The mean nearest-neighbour distance and maximum zone-centre phonon frequency without LO shift shown in the table for 8 crystals that contain tungsten are not measured but computed, using PBE as implemented in VASP.

| crystal | mean nearest-neighbour distance (Å) | max. phonon at Γ, no LO shift (cm⁻¹) |
|---|---|---|
| ZrWTe8 (P422) | 2.8740 | 198.40 |
| W3Mo (Fm-3m) | 2.7532 | 214.23 |
| AlRu2W (Heusler) | 2.6476 | 301.83 |
| W2MoSi6 (C2/m) | 2.6062 | 432.66 |
| ZrWC2 (P-6m2) | 2.2265 | 726.05 |
| WMoN2 (Pmm2) | 2.1789 | 564.97 |
| WSnO4 (P4/mmm) | 2.1582 | 573.63 |
| WSiO4 (P-42_1m) | 1.8171 | 846.95 |

If we order the crystals by mean nearest-neighbour distance, we see that those with a larger mean nearest-neighbour distance mostly have a lower maximum zone-centre phonon frequency without LO shift, though not in every case. A counterexample is provided by ZrWC2, whose mean nearest-neighbour distance of 2.2265 Å is larger than the 2.1789 Å of WMoN2, while its maximum zone-centre phonon frequency without LO shift (726.05 cm⁻¹) is nevertheless higher than the 564.97 cm⁻¹ of WMoN2. The maximum zone-centre phonon frequency without LO shift ranges from 198.40 cm⁻¹ for ZrWTe8 up to 846.95 cm⁻¹ for WSiO4, so these two crystals mark the lowest and the highest maximum zone-centre phonon frequency without LO shift in the table.